### Results for crystals that contain calcium: volume per atom and band gap

For 8 crystals that contain calcium, the volume per atom and band gap were calculated with PBE in CP2K. The values are collected in the following table.

```
crystal,structure,volume per atom (Å³),band gap (eV)
Ca2MgCuPd,Imm2,23.23,0.000
Ca6SbAsN2,Fm-3m,22.75,0.535
Ca2Ru2N3F3,Fmm2,18.28,0.000
CaMgAl8Co2,Cmmm,17.93,0.000
Ca3BN3,P4/mmm,14.94,0.526
CaZnF4,Cmmm,14.24,4.880
CaCdF4,Pmmn,13.98,4.117
CaHfO2F2,R3m,12.46,4.623
```

Among these crystals, Ca2MgCuPd has the largest volume per atom, at 23.23 Å³, and CaHfO2F2 the smallest, at 12.46 Å³. In general, a larger band gap goes with a smaller volume per atom, although the trend is not strict. The trend does not hold for Ca6SbAsN2 and CaMgAl8Co2. Although the band gap of Ca6SbAsN2 is larger, at 0.535 eV compared with 0.000 eV, its volume per atom is larger: 22.75 Å³ against 17.93 Å³. The mean volume per atom is 14.74 Å³ among the 4 crystals that contain fluorine and 19.71 Å³ among the others. Although the band gap of Ca6SbAsN2 (0.535 eV) is close to that of Ca3BN3 (0.526 eV), their volume per atom differs clearly: 22.75 Å³ against 14.94 Å³.